Table of lattice parameter a and band gap for crystals of space group Pmm2 that contain sulfur

This entry recorded the lattice parameter a and band gap of 15 crystals of space group Pmm2 that contain sulfur. All values were calculated at the PBEsol level with the unnamed plane-wave code.

```
crystal,a (Å),band gap (eV)
PbSnS2,4.116,0.0
CdHgSeS,4.228,0.0
CdPbTeS,4.161,0.0
Sr2VInS6,4.385,0.0
InCuSeS,3.991,0.0
SnPbTeS,4.310,0.0
Sr2InPS6,4.360,0.0
Sr2InSbS6,4.666,0.0
LaNbPb2S6,4.834,0.3
Sr2NbInS6,4.575,0.3
Zr2CdPbS6,4.975,0.6
Zn4Te3S,4.172,0.9
Zn6Te2SeS3,4.003,1.1
LaNbPb2S2O4,4.160,1.3
Zr4SO7,3.487,1.7
```

The lattice parameter a of a crystal here gave no useful indication of its band gap. The largest lattice parameter a was calculated for Zr2CdPbS6, at 4.975 Å, and the smallest lattice parameter a for Zr4SO7, at 3.487 Å. For CdHgSeS the lattice parameter a came to 4.228 Å and for Zn4Te3S to 4.172 Å, almost the same, yet the band gap was 0.0 eV for CdHgSeS and 0.9 eV for Zn4Te3S.